### Calculated formation energy and volume per atom of crystals of space group P-3

This table collects calculated formation energy and volume per atom for 11 crystals of space group P-3, obtained with PBE in VASP. The mean atomic mass column is derived from the formula, not from the calculations.

| crystal | formation energy (eV/atom) | volume per atom (Å³) | mean atomic mass (u) |
|---|---|---|---|
| CaMg4PbS6O24 | -1.929 | 13.3 | 25.6 |
| BaLi2MgP2O8 | -2.641 | 11.5 | 26.1 |
| K2Sr2Si2O7 | -2.535 | 17.8 | 32.4 |
| Y2Fe12P7 | -0.692 | 12.1 | 50.7 |
| K2Si2Pb2O7 | -2.140 | 17.2 | 50.8 |
| Ti7Cr2Ni9 | -0.285 | 13.1 | 53.7 |
| TiV2Ni3 | -0.201 | 12.5 | 54.3 |
| Nd2Mn12P7 | -0.613 | 13.2 | 55.5 |
| La2Ni12P7 | -0.739 | 13.0 | 57.1 |
| Y2Mn12As7 | -0.344 | 14.9 | 64.8 |
| TiTa2Co3 | -0.228 | 13.9 | 97.8 |

Among these crystals, the volume per atom is largest for K2Sr2Si2O7 (17.8 Å³) and smallest for BaLi2MgP2O8 (11.5 Å³). Sorting by the mean atomic mass gives no clear order in the volume per atom. A similar mean atomic mass does not imply a similar volume per atom: Y2Fe12P7 and K2Si2Pb2O7 have mean atomic masses of 50.7 u and 50.8 u but volumes per atom of 12.1 Å³ and 17.2 Å³. For the 4 crystals that contain phosphorus, the mean volume per atom is 12.4 Å³, against 14.7 Å³ for the rest.

PBE usually gives volumes slightly larger than measured ones. The calculated densities are therefore slightly too low.